Using VASP 6.6.1 with LAK, effective hole mass and band gap were computed for 11 crystals of four elements, and these values make up the table below. Before these calculations, all structures were relaxed with a different method, r2SCAN.

| crystal | hole mass (mₑ) | band gap (eV) |
|---|---|---|
| Zn2Cd3HgS6 (Cm) | 0.47 | 1.69 |
| AlAg2BS4 (I-4) | 0.98 | 2.97 |
| ZrSn2Pb3O9 (Amm2) | 1.02 | 3.48 |
| Ta3SbN4O4 (Cm) | 1.21 | 2.87 |
| LuYAl2O6 (P2_1/c) | 1.29 | 3.73 |
| SiGeSn2O8 (Pmmm) | 1.48 | 2.57 |
| ZrHf6SnO16 (Amm2) | 1.53 | 4.92 |
| ZrSi2GeO8 (Pm) | 1.70 | 2.23 |
| KHf2FeO6 (Amm2) | 1.80 | 1.25 |
| NaHf2FeO6 (Amm2) | 1.83 | 1.23 |
| Sr3VPO8 (R3m) | 2.52 | 4.38 |

For this set, knowing band gap tells us little about effective hole mass. Of all entries, Sr3VPO8 shows the largest effective hole mass (2.52 mₑ), while Zn2Cd3HgS6 shows the smallest (0.47 mₑ).